**Density of states near the Fermi level and work function for a set of films with (10-10) faces**

Below are the density of states near the Fermi level and work function of 15 films with (10-10) faces. The values come from r2SCAN calculations done in GPAW, not from measurement. The relaxation of the structures was carried out with PBE, before the calculations reported here.

\begin{tabular}{lrrrr}
\hline
crystal & crystal structure & film & DOS within 0.2 eV of the Fermi level (states/eV per atom) & work function (eV) \\
\hline
Mo4AsC3(10-10) & – & 10 Å, As at the surface & 0.56 & 5.01 \\
GaSe(10-10) & NiAs type & 16.3 Å & 0.27 & 4.94 \\
Mn3Bi2As(10-10) & – & 11 Å, As at the surface & 0.39 & 4.58 \\
HfTa2C3(10-10) & P-3m1 & 8.3 Å & 0.30 & 4.56 \\
AuSn(10-10) & NiAs type & 11.5 Å & 0.50 & 4.45 \\
MoC(10-10) & – & 10 Å, C at the surface & 0.38 & 4.43 \\
ZnPtSn2(10-10) & P-3m1 & 15.2 Å & 0.39 & 4.41 \\
WN(10-10) & – & 8 Å, W at the surface & 0.47 & 4.36 \\
TaW2N3(10-10) & – & 8 Å, Ta at the surface & 0.60 & 4.26 \\
HfTi2C3(10-10) & P-3m1 & 8.2 Å & 0.57 & 4.10 \\
Ta2N(10-10) & CdI2 type & 8.1 Å & 0.60 & 4.09 \\
HfN(10-10) & NiAs type & 13.6 Å & 0.31 & 3.91 \\
NaHg2(10-10) & – & 14 Å, Hg at the surface & 0.39 & 3.84 \\
TaN(10-10) & P-62m & 10.6 Å & 0.37 & 3.70 \\
Nb2C(10-10) & – & 11 Å, Nb at the surface & 0.56 & 3.28 \\
\hline
\end{tabular}

Sorting by the density of states near the Fermi level does not put the work function in any recognisable order here.